# Crystals that contain lead: band gap and effective electron mass

Using PBEsol in PySCF 2.15.1, the band gap and effective electron mass were calculated for 8 crystals that contain lead, and these values make up the table below. For the structures, I used geometries that had been relaxed earlier with PBE. The column for mean atomic mass follows from the formula alone and is therefore not a calculated result.

\begin{tabular}{lrrrr}
\hline
crystal & structure & mean atomic mass (u) & band gap (eV) & electron mass (mₑ) \\
\hline
HfTiPb2O6 & R3m & 73.68 & 2.6 & 1.28 \\
ScTaPb2O6 & Pmm2 & 73.63 & 2.4 & 0.33 \\
Cd2PbSeS2 & P3m1 & 95.85 & 1.0 & 0.24 \\
CdPbSe2 & Pmn2\_1 & 119.39 & 0.8 & 1.17 \\
SrSn2PbO6 & P4/mmm & 62.82 & 0.7 & 0.19 \\
Pb2SeS & R3m & 131.36 & 0.7 & 0.41 \\
Ge2PbTe3 & P-3m1 & 122.54 & 0.4 & 0.09 \\
Sr2TiPbO6 & P4/mmm & 52.63 & 0.4 & 0.17 \\
\hline
\end{tabular}

In most cases, the crystals with a larger effective electron mass are also the ones whose band gap is larger, so the two properties tend to rise together. When CdPbSe2 and ScTaPb2O6 are compared, the tendency is reversed: CdPbSe2 has the larger effective electron mass, 1.17 mₑ against 0.33 mₑ, yet its band gap is smaller, 0.8 eV against 2.4 eV. The two ends of the range of effective electron mass are HfTiPb2O6, with the largest effective electron mass of 1.28 mₑ, and Ge2PbTe3, with the smallest effective electron mass of 0.09 mₑ.